### Calculated volume per atom and density of crystals that contain oxygen

The volume per atom and density given here for 13 crystals that contain oxygen are results of SevenNet-l3i5 calculations run in SevenNet 0.13.0. The mean atomic mass follows from the chemical formula alone.

```
crystal	structure	volume per atom (Å³)	density (g/cm³)	mean atomic mass (u)
Zn2CdHg3O6	P3m1	16.108	8.083	78.41
La2ZnO4	Cmce	14.418	6.699	58.17
HfWO5	Pm	14.319	7.328	63.19
Ba2SrTi3O9	P4/mmm	12.847	5.600	43.32
Sr2NiWO6	I4/m	12.799	6.666	51.38
Sc2FeRuO6	C2/m	12.209	4.663	34.28
HfTi2TaO8	Pmmm	11.656	6.923	48.60
TaIr3O8	Cmmm	11.320	10.826	73.80
TiGe3O6	P4/mmm	11.311	5.311	36.18
Si2SnPbO8	Pmmm	10.930	6.458	42.51
HfTiGe2O8	C2/m	10.708	6.456	41.63
ZnCuO2	R-3m	9.914	6.739	40.23
Mg2SiO4	spinel	9.658	3.456	20.10
```

Of all entries, TaIr3O8 has the highest density (10.826 g/cm³) and Mg2SiO4 the lowest density (3.456 g/cm³). In general, the density is higher where the mean atomic mass is higher. Ba2SrTi3O9 has a higher mean atomic mass than ZnCuO2, 43.32 u against 40.23 u. Its density is nevertheless lower, 5.600 g/cm³ against 6.739 g/cm³. One might expect Ba2SrTi3O9 to be denser, because its atoms are heavier. They also take up more room, however. The volume per atom is 12.847 Å³ for Ba2SrTi3O9 and 9.914 Å³ for ZnCuO2. With density given by mass over volume per atom, this makes Ba2SrTi3O9 the less dense of the two.